Calculated formation energy, volume per atom and maximum zone-centre phonon frequency without LO shift for a set of crystals that contain tantalum

UPET calculations with PET-OMat-S give the formation energy, volume per atom and maximum zone-centre phonon frequency without LO shift of the 16 crystals that contain tantalum listed here.

\begin{tabular}{lrrr}
\hline
crystal & formation energy (eV/atom) & volume per atom (Å³) & max. phonon at Γ, no LO shift (cm⁻¹) \\
\hline
TaMnC2 (Amm2) & 0.4655 & 9.575 & 764.6 \\
TaMnB2 (Amm2) & -0.5810 & 10.035 & 765.5 \\
TaNbVC3 (Imm2) & -0.5074 & 10.657 & 677.8 \\
TaWN2 (Pmm2) & -0.7251 & 10.684 & 591.5 \\
Ta3Cr3N4 (P4mm) & -0.7468 & 10.774 & 664.7 \\
Ta5NbC2N4 (Cm) & -0.8968 & 11.760 & 754.0 \\
TaWMo2N2 (P4mm) & -0.4509 & 12.329 & 591.0 \\
Ta4Co6CuAg (Cm) & -0.0069 & 13.455 & 376.3 \\
TaNbCoRu5 (Pmm2) & -0.1419 & 14.393 & 208.9 \\
TaNbP2 (C2) & -0.9544 & 16.044 & 399.6 \\
Ta3Al5 (P4/mmm) & -0.2149 & 16.471 & 322.9 \\
ZrHf4Ta3Si8 (Pmm2) & -0.3752 & 17.177 & 360.8 \\
ScTi4Ta (F-43m) & 0.2565 & 18.694 & 285.7 \\
Na2Ta2P3Cl3 (Amm2) & -0.6001 & 20.732 & 344.6 \\
YHf2Ta (Pmm2) & 0.2312 & 23.022 & 137.2 \\
TaVS5 (I4mm) & -0.3987 & 32.144 & 474.6 \\
\hline
\end{tabular}

TaMnB2 has the highest maximum zone-centre phonon frequency without LO shift (765.5 cm⁻¹), YHf2Ta the lowest (137.2 cm⁻¹). Where the volume per atom is larger, the maximum zone-centre phonon frequency without LO shift is usually lower. An exception is TaVS5: its volume per atom is larger than that of TaNbCoRu5 (32.144 Å³ against 14.393 Å³), yet its maximum zone-centre phonon frequency without LO shift is higher (474.6 cm⁻¹ against 208.9 cm⁻¹). A mean maximum zone-centre phonon frequency without LO shift of 732.1 cm⁻¹ holds for the 3 crystals that contain carbon, compared with 424.9 cm⁻¹ for the others.